**Computed lattice parameter b, minimum direct gap and lattice parameter c of selected crystals of space group Cmmm that contain nitrogen**

For 6 crystals of space group Cmmm that contain nitrogen, the lattice parameter b, minimum direct gap and lattice parameter c were computed with r2SCAN+rVV10, using VASP 6.6.1. The results are given in the table. Keep in mind that the mean atomic mass is taken from the formula and is not an outcome of the calculations.

| crystal | mean atomic mass (u) | b (Å) | minimum direct gap (eV) | c (Å) |
|---|---|---|---|---|
| Sc3InN4 | 38 | 9.11 | 1.149 | 3.2175 |
| Sc2GaInN4 | 41 | 9.06 | 1.062 | 3.1448 |
| Sc3GaN4 | 33 | 8.97 | 0.878 | 3.1385 |
| Sc2AlInN4 | 36 | 8.91 | 1.315 | 3.1243 |
| Sc3AlN4 | 27 | 8.83 | 0.637 | 3.1123 |
| Sc2InBN4 | 34 | 9.42 | 1.048 | 2.9103 |

Crystals with a larger lattice parameter c mostly have a higher mean atomic mass as well, though this is a tendency and not a strict rule. Compare Sc3InN4 with Sc2GaInN4. Although Sc3InN4 has the larger lattice parameter c (3.2175 Å versus 3.1448 Å), its mean atomic mass of 38 u is lower than the 41 u of Sc2GaInN4. For Sc3AlN4 3.1123 Å, Sc3GaN4 3.1385 Å, Sc3InN4 3.2175 Å, where one element moves down its group and the rest is unchanged, the lattice parameter c increases with each step.